**Table of density, minimum optical phonon frequency and volume per atom for crystals that contain germanium**

We ran LDA calculations in CP2K on 16 crystals that contain germanium, and the table shows the resulting density, minimum optical phonon frequency and volume per atom. The mean atomic mass is included for reference and is fixed by the formula, not by any calculation.

| crystal | structure | density (g/cm³) | min. optical phonon at Γ (cm⁻¹) | mean atomic mass (u) | volume per atom (Å³) |
|---|---|---|---|---|---|
| GeBi2Sb2Te7 | P-3m1 | 7.260 | 18.8 | 135.6 | 31.02 |
| AlGe2SbTe5 | P3m1 | 6.328 | 12.5 | 103.6 | 27.18 |
| Ga2GeTe4 | R-3m | 6.623 | 12.1 | 103.2 | 25.88 |
| GeSnTeSe | R3m | 6.360 | 73.0 | 99.5 | 25.97 |
| SiGe4Sn5 | Cm | 5.659 | 44.1 | 91.2 | 26.77 |
| SiGeSn2 | P-4m2 | 5.293 | 62.0 | 84.5 | 26.52 |
| GeSn2C | Pmm2 | 6.613 | 87.0 | 80.5 | 20.22 |
| LaNi2Ge2 | I4/mmm | 8.128 | 36.0 | 80.3 | 16.41 |
| RbGeBr3 | cubic perovskite | 4.266 | 16.9 | 79.6 | 30.97 |
| Ge5Sn2C | R3m | 5.946 | 45.0 | 76.6 | 21.38 |
| ZnGeAs2 | I-42d | 5.489 | 67.2 | 72.0 | 21.77 |
| Si6GeSn5 | Cm | 4.333 | 28.8 | 69.6 | 26.66 |
| Ti2SiGe | Pmmm | 5.619 | 81.7 | 49.1 | 14.51 |
| GeO | P4/nmm | 5.615 | 118.6 | 44.3 | 13.10 |
| Si2GeC | Pmm2 | 3.910 | 163.8 | 35.2 | 14.95 |
| GeO2 | P4_2/mnm | 6.380 | 143.9 | 34.9 | 9.08 |

Si2GeC shows the highest minimum optical phonon frequency in this set, 163.8 cm⁻¹, and Ga2GeTe4 the lowest, 12.1 cm⁻¹. As a rule of thumb for this table, a higher minimum optical phonon frequency goes along with a smaller volume per atom, though not in every case. GeSnTeSe and LaNi2Ge2 break the pattern: GeSnTeSe has the higher minimum optical phonon frequency of the two (73.0 cm⁻¹ versus 36.0 cm⁻¹), and still its volume per atom (25.97 Å³) is larger than that of LaNi2Ge2 (16.41 Å³). A further exception is found in SiGe4Sn5 and Ga2GeTe4, where SiGe4Sn5 has the higher minimum optical phonon frequency of the two (44.1 cm⁻¹ versus 12.1 cm⁻¹) while its volume per atom (26.77 Å³) is larger than that of Ga2GeTe4 (25.88 Å³). For the 4 crystals that contain tellurium, the minimum optical phonon frequency averages 29.1 cm⁻¹, whereas the other crystals come to 74.6 cm⁻¹ on average.